# Calculated c-axis phonon-limited resistivity at 300 K, density and electron mean free path at 300 K for crystals of space group P-6m2

Using the unnamed code and r2SCAN, the c-axis phonon-limited resistivity at 300 K, density and electron mean free path at 300 K were calculated for 11 crystals of space group P-6m2, as listed in the table below.

```
crystal    c-axis phonon-limited resistivity at 300 K (μΩ cm)  density (g/cm³)  electron mean free path at 300 K (nm)
TaNb4C2N3                                                 291             9.25                                      5
Ta2W3C5                                                   156            14.95                                      4
Nb5MoN6                                                   152             8.45                                      6
Zr2Mo3N5                                                  119             8.22                                      4
MgTi4InC2                                                  88             4.83                                     10
LaAlSi                                                     43             4.64                                     14
NbVN2                                                      21             7.33                                     12
Mo2SiC                                                     16             7.72                                      7
HfAlC2                                                     16             7.16                                      3
HfTiN2                                                     15             9.97                                      7
Ir3Ru3W2                                                   11            18.22                                     15
```

The highest density belongs to Ir3Ru3W2, and the lowest to LaAlSi. The electron mean free path at 300 K does not follow the density in any clear way here.